For 7 crystals that contain magnesium I ran r2SCAN calculations in GPAW 26.7.0. The table gives the resulting minimum optical phonon frequency, band gap and maximum zone-centre phonon frequency without LO shift.

| crystal | structure | min. optical phonon at Γ (cm⁻¹) | band gap (eV) | max. phonon at Γ, no LO shift (cm⁻¹) |
|---|---|---|---|---|
| LiMg2Pt | Heusler | 158.98 | 0.0 | 368.8 |
| MgNiBi | half-Heusler | 154.20 | 0.0 | 229.5 |
| MgSn | R-3m | 136.89 | 0.0 | 261.3 |
| Li2MgPb | Heusler | 127.26 | 0.0 | 321.5 |
| MgHf | R-3m | 112.03 | 0.0 | 238.2 |
| MgZnSe2 | P-6m2 | −118.22 | 0.5 | 329.0 |
| MgTiO3 | cubic perovskite | −257.33 | 2.5 | 645.5 |

The minimum optical phonon frequency ranges from −257.33 cm⁻¹ for MgTiO3 to 158.98 cm⁻¹ for LiMg2Pt. The minimum optical phonon frequency and the band gap tend to move in opposite directions here.

Reading the table: a minus sign marks an imaginary frequency. I treat that as a sign that this form of the structure is unstable.